## Crystals of four elements, formation energy and volume per atom

Table of formation energy and volume per atom, calculated with PBEsol in VASP 6.6.1, covering 9 crystals of four elements. Unlike the other columns, the mean atomic mass follows from the formula alone.

```
crystal      structure  formation energy (eV/atom)  mean atomic mass (u)  volume per atom (Å³)
MgZn2CdTe4          Pm                       -0.48                    97                  30.8
NaLiTa2Se6         R32                       -0.70                    87                  22.8
Ba2LaAu3O7        Pmmm                       -1.59                    86                  16.0
Al2GaSb2As5         Cm                       -0.06                    74                  24.9
TiTa2NbAl8        Imm2                       -0.31                    60                  15.8
Ti2CrAl12Mo     P4/mmm                       -0.32                    35                  15.0
Ti4Zn3SnO12       Im-3                       -2.41                    35                  10.4
ZrTi2GeO8        I-4m2                       -2.62                    32                  11.6
YTiAl2O6            R3                       -3.11                    29                  10.2
```

In crystals whose mean atomic mass is higher, the volume per atom is mostly larger. NaLiTa2Se6 goes against this: its mean atomic mass is higher than that of Al2GaSb2As5 (87 u against 74 u), yet its volume per atom of 22.8 Å³ is smaller than the 24.9 Å³ of Al2GaSb2As5. Split by whether they contain titanium: 5 crystals do, with a mean volume per atom of 12.6 Å³, and the rest average 23.6 Å³.